### Bulk modulus and maximum zone-centre phonon frequency without LO shift calculated for crystals of space group Cm that contain sulfur

For 14 crystals of space group Cm that contain sulfur, the bulk modulus and maximum zone-centre phonon frequency without LO shift were calculated with PET-OMat-S+D3(BJ), using UPET. The results are given in the table below. The calculations do not establish that every crystal here can be made, and a few exist only on paper.

```
crystal	bulk modulus (GPa)	max. phonon at Γ, no LO shift (cm⁻¹)
Zn4Te3S	52.86	271.7
GaIn5Se5S	28.47	284.0
ZrHfSe3S	37.97	293.6
In4Te3S3	28.29	295.0
Sn3Se4S2	34.88	295.1
Sc2Sb2Te3S3	33.82	296.7
Hf2Sn2Se5S3	36.16	310.2
Ga5InSe4S2	30.76	317.3
ZrHfSeS3	36.10	317.5
Ga2Sb2Te3S3	25.23	323.6
ZrHf3Se3S5	39.15	324.7
ZrHf3SeS7	39.80	336.7
Al3Se2S	29.48	469.3
BeCd5SeS5	59.95	519.4
```

There is no clear connection between the maximum zone-centre phonon frequency without LO shift and the bulk modulus of these crystals. The highest maximum zone-centre phonon frequency without LO shift in the table belongs to BeCd5SeS5 (519.4 cm⁻¹), and the lowest belongs to Zn4Te3S (271.7 cm⁻¹).